**Gap between filled and empty levels and defect formation energy of oxygen interstitials in crystals that contain sulfur**

Calculations with r2SCAN+D3(BJ) in VASP 6.6.1 gave gap between filled and empty levels and defect formation energy for 7 oxygen interstitials in crystals that contain sulfur. The results are listed below.

```
crystal,crystal structure,defect,gap between filled and empty levels (eV),defect formation energy (eV)
Mo2SBr2,Cmcm,"O interstitial, cell of 31 atoms",1.092,0.71
Zr2HfS6,P-3m1,"O interstitial, cell of 37 atoms",0.938,-1.15
Sn4SeS7,Cm,"O interstitial, cell of 25 atoms",0.920,-0.54
WMoS4,P-6m2,"O interstitial, cell of 25 atoms",0.804,1.69
PtSnSe2S2,P3m1,"O interstitial, cell of 25 atoms",0.616,-0.89
TiSnSeS3,P3m1,"O interstitial, cell of 37 atoms",0.326,-0.99
WMoSe2S2,P3m1,"O interstitial, cell of 37 atoms",0.208,0.02
```

The O interstitial in WMoS4 has the highest defect formation energy in the table, 1.69 eV. The lowest defect formation energy belongs to the O interstitial in Zr2HfS6, with -1.15 eV. Here the defect formation energy says little about the gap between filled and empty levels. No clear trend is seen. 3 crystals contain molybdenum. Their mean defect formation energy is 0.81 eV. For the others it is -0.89 eV.

Conditions: neutral defects, with atoms exchanged with the pure elements.